## Calculated minimum direct gap, ionisation energy and electron affinity of films that contain gallium

The minimum direct gap, ionisation energy and electron affinity of 9 films that contain gallium were computed with LDA in VASP 6.6.1. The table collects the results. Structural relaxation had been done with PBEsol before these calculations.

```
crystal            crystal structure                    film  minimum direct gap (eV)  ionisation energy (eV)  electron affinity (eV)
GaInSbAs(11-20)                  R3m                   8.6 Å                    0.780                   4.916                    4.14
GaIn2As3(100)                  I-4m2                   6.3 Å                    0.653                   5.061                    4.87
Al4GaAs5(100)                    I-4                  18.0 Å                    0.666                   5.144                    4.53
GaAlAs2(11-20)                   R3m                  16.0 Å                    1.031                   5.304                    4.46
Al3GaIn2N6(10-10)                  –  9 Å, In at the surface                    1.206                   5.506                    4.30
Al5GaN6(10-10)                  P31m                   4.7 Å                    1.931                   5.700                    3.77
GaAlN2(11-20)                   P3m1                   9.4 Å                    2.308                   6.129                    3.82
GaInO3(100)                     C2/m                  12.7 Å                    1.821                   7.059                    5.28
AlGaO3(100)                     C2/m                   5.8 Å                    3.050                   7.170                    4.12
```

There is a tendency for the ionisation energy to increase with the minimum direct gap. An exception is GaInSbAs(11-20). Its minimum direct gap is larger than that of GaIn2As3(100) (0.780 eV against 0.653 eV), but its ionisation energy is lower: 4.916 eV against 5.061 eV.

At 3.050 eV, the minimum direct gap of AlGaO3(100) is the largest in the set. The minimum direct gap of GaIn2As3(100) is the smallest, at 0.653 eV. Crystals that contain arsenic (4 of them) have a mean minimum direct gap of 0.782 eV, compared with 2.063 eV for the others.